# Table of work function, density of states near the Fermi level and surface energy for films that contain titanium

The unnamed code was used with PBEsol to calculate work function, density of states near the Fermi level and surface energy. The calculations cover 7 films that contain titanium. The table below gives the results.

```
crystal,crystal structure,film,work function (eV),DOS within 0.2 eV of the Fermi level (states/eV per atom),surface energy (J/m²)
HfTiNbN3(11-20),P3m1,4.6 Å,3.6,0.598,2.847
ZrTiC2(11-20),R-3m,8.0 Å,3.7,0.424,3.559
Hf2Ti2C3N(11-20),R-3m,4.7 Å,3.8,0.428,3.669
Hf2TiN3(100),P2_1/m,16.2 Å,4.0,0.414,2.888
TiSi(110),Pnma,7.9 Å,4.1,0.662,2.096
TiAl4Co(010),Amm2,3.9 Å,4.3,0.736,1.615
TiAlCoRu(110),F-43m,8.3 Å,4.6,0.558,2.720
```

The highest density of states near the Fermi level in the table is that of TiAl4Co(010), 0.736 states/eV per atom. The lowest is that of Hf2TiN3(100), 0.414 states/eV per atom. Crystals with a higher density of states near the Fermi level mostly have a lower surface energy.

Compare Hf2Ti2C3N(11-20) with Hf2TiN3(100). The density of states near the Fermi level is 0.428 states/eV per atom for Hf2Ti2C3N(11-20) and 0.414 states/eV per atom for Hf2TiN3(100), so it is higher for Hf2Ti2C3N(11-20). The surface energy is 3.669 J/m² for Hf2Ti2C3N(11-20) and 2.888 J/m² for Hf2TiN3(100), which is higher for Hf2Ti2C3N(11-20). The 3 crystals that contain hafnium have a mean density of states near the Fermi level of 0.480 states/eV per atom. The other crystals have a mean density of states near the Fermi level of 0.595 states/eV per atom.